Using VASP at the PBE level, I obtained the mean nearest-neighbour distance and band gap for 11 crystals that contain magnesium, as tabulated below. The column of mean atomic masses reflects only the composition given by each formula, not the calculations.

```
crystal         structure  mean nearest-neighbour distance (Å)  band gap (eV)  mean atomic mass (u)
Mg14ZnSn             Amm2                                3.115            0.0                    33
CaMg10Cd           P6/mmm                                3.089            0.0                    33
Ba2Ca2Li3MgZn4         Pm                                3.032            0.0                    55
Y4Mg2Ni2CuAg         Amm2                                2.796            0.0                    69
MgHgSe2            P6_3mc                                2.634            0.2                    96
Mg3Sn2PbSe3S3          Cm                                2.761            0.6                    71
MgZnSe2              Cmmm                                2.511            1.8                    62
MgGeO2             Cmc2_1                                1.944            1.8                    32
Mg4Te3Se               Cm                                2.711            2.0                    70
Mg2SiSnN4            P2_1                                1.914            2.2                    31
YMg4NbO8              I-4                                1.914            3.1                    29
```

A larger band gap mostly goes along with a smaller mean nearest-neighbour distance in this set. An exception is found for Mg4Te3Se and MgZnSe2: the band gap of Mg4Te3Se is larger (2.0 eV against 1.8 eV), yet its mean nearest-neighbour distance is larger (2.711 Å against 2.511 Å). With PBE, calculated band gaps generally come out below the measured ones.